## A table of density, formation energy and lattice parameter a for crystals of space group P-3m1 that contain antimony

For this table we took 11 crystals of space group P-3m1 that contain antimony and ran SevenNet-0 calculations in SevenNet to get their density, formation energy and lattice parameter a. The mean atomic mass column came from the formulas, not from the calculations.

<table>
<tr><th>crystal</th><th>density (g/cm³)</th><th>formation energy (eV/atom)</th><th>mean atomic mass (u)</th><th>a (Å)</th></tr>
<tr><td>Rb2Al2Sb2O7</td><td>3.9</td><td>-2.19</td><td>44.6</td><td>5.75</td></tr>
<tr><td>Mg3Sb2</td><td>3.9</td><td>-0.33</td><td>63.3</td><td>4.63</td></tr>
<tr><td>CaZn2Sb2</td><td>5.2</td><td>-0.46</td><td>82.9</td><td>4.53</td></tr>
<tr><td>VMnSb2</td><td>7.1</td><td>-0.01</td><td>87.4</td><td>4.03</td></tr>
<tr><td>MnCr2Sb3</td><td>7.1</td><td>0.00</td><td>87.4</td><td>4.04</td></tr>
<tr><td>Ag3Bi2SbS6</td><td>6.5</td><td>-0.21</td><td>88.0</td><td>4.01</td></tr>
<tr><td>SrZn2Sb2</td><td>5.5</td><td>-0.49</td><td>92.4</td><td>4.58</td></tr>
<tr><td>CrPdSb2</td><td>8.0</td><td>-0.23</td><td>100.5</td><td>4.14</td></tr>
<tr><td>In3Sb2As</td><td>6.8</td><td>-0.03</td><td>110.5</td><td>4.21</td></tr>
<tr><td>SrCd2Sb2</td><td>5.9</td><td>-0.52</td><td>111.2</td><td>4.83</td></tr>
<tr><td>Cu5Au3Sb8</td><td>9.2</td><td>-0.01</td><td>117.7</td><td>4.25</td></tr>
</table>

For lattice parameter a, the range ran from 4.01 Å for Ag3Bi2SbS6 up to 5.75 Å for Rb2Al2Sb2O7. We saw lattice parameter a run against formation energy in the main, so that a higher formation energy usually went with a smaller lattice parameter a. An exception we marked was Cu5Au3Sb8. Its formation energy of -0.01 eV/atom was higher than the -0.21 eV/atom of Ag3Bi2SbS6, but its lattice parameter a of 4.25 Å came out larger than the 4.01 Å of Ag3Bi2SbS6.